The following table gives calculated density of states near the Fermi level and maximum atomic spin moment for 9 manganese-doped crystals. The calculations used r2SCAN and were carried out in the unnamed plane-wave code.

\begin{tabular}{lrrrr}
\hline
crystal & crystal structure & defect & DOS within 0.4 eV of the Fermi level (states/eV per atom) & max. spin moment of an atom (μB) \\
\hline
TiC & rock salt & Mn-doped, cell of 32 atoms & 0.137 & 2.481 \\
Al2Pt & antifluorite & Mn-doped, cell of 24 atoms & 0.415 & 3.074 \\
HfTiSi2Ge2 & F222 & Mn-doped, cell of 36 atoms & 0.328 & 3.269 \\
Co & fcc & Mn-doped, cell of 27 atoms & 0.718 & 3.414 \\
ScZrGa2Ge2 & Amm2 & Mn-doped, cell of 36 atoms & 0.415 & 3.753 \\
Ti4As3 & I-43d & Mn-doped, cell of 28 atoms & 0.710 & 3.790 \\
NiPt3 & Cu3Au type & Mn-doped, cell of 32 atoms & 1.112 & 3.975 \\
V2O3 & R-3c & Mn-doped, cell of 40 atoms & 0.450 & 4.040 \\
CaYMg4 & F-43m & Mn-doped, cell of 24 atoms & 0.721 & 4.380 \\
\hline
\end{tabular}

The table shows a positive tendency between density of states near the Fermi level and maximum atomic spin moment. A higher density of states near the Fermi level mostly comes with a larger maximum atomic spin moment. When Mn-doped Co and Mn-doped V2O3 are compared, the tendency is reversed: Mn-doped Co has the higher density of states near the Fermi level, 0.718 states/eV per atom against 0.450 states/eV per atom, yet its maximum atomic spin moment is smaller, 3.414 μB against 4.040 μB.

The highest density of states near the Fermi level in the table belongs to Mn-doped NiPt3, and the lowest density of states near the Fermi level belongs to Mn-doped TiC. Mn-doped Co and Mn-doped CaYMg4 are close in density of states near the Fermi level, at 0.718 states/eV per atom and 0.721 states/eV per atom, while their maximum atomic spin moment differs noticeably: 3.414 μB for Mn-doped Co, 4.380 μB for Mn-doped CaYMg4.